Crystals of space group Pm-3n: Young's modulus, elastic constant C44 and elastic constant C12

The table holds calculated Young's modulus, elastic constant C44 and elastic constant C12 for 19 crystals of space group Pm-3n. All runs used PET-OMAD-S in UPET.

```
crystal  Young's modulus (GPa)  C44 (GPa)  C12 (GPa)
AgMo3                   204.64         53        154
V3Ir                    288.02        100        149
W3Si                    333.12        100        147
Nb3Os                   240.67         79        132
Nb3Ir                   224.80         70        130
AlW3                    329.35        104        129
Cr3Si                   387.15        144        126
V3Ge                    186.33         64        120
AlMo3                   334.51        113        114
Ta3Sn                   164.73         42        109
Ta3Ge                   209.83         63        109
Ti3Pt                   191.61         76        103
Nb3Al                   120.98         37         99
MgNb3                    61.86         12         96
Ti3Sb                    97.48         25         71
Zr3Au                   155.03         51         67
Zr3Hg                   139.95         43         57
Zr3Sn                    87.67         20         53
Zr3Al                   101.64         28         52
```

As a rule, the Young's modulus is higher where the elastic constant C12 is higher, with some exceptions. I note an exception in AgMo3 and AlMo3. The elastic constant C12 is 154 GPa for AgMo3 and 114 GPa for AlMo3, and the Young's modulus is 204.64 GPa and 334.51 GPa, so the Young's modulus of AgMo3 is lower. The 4 crystals that contain zirconium have a mean elastic constant C12 of 57 GPa. The others average 119 GPa. For elastic constant C12, the range runs from 52 GPa for Zr3Al up to 154 GPa for AgMo3.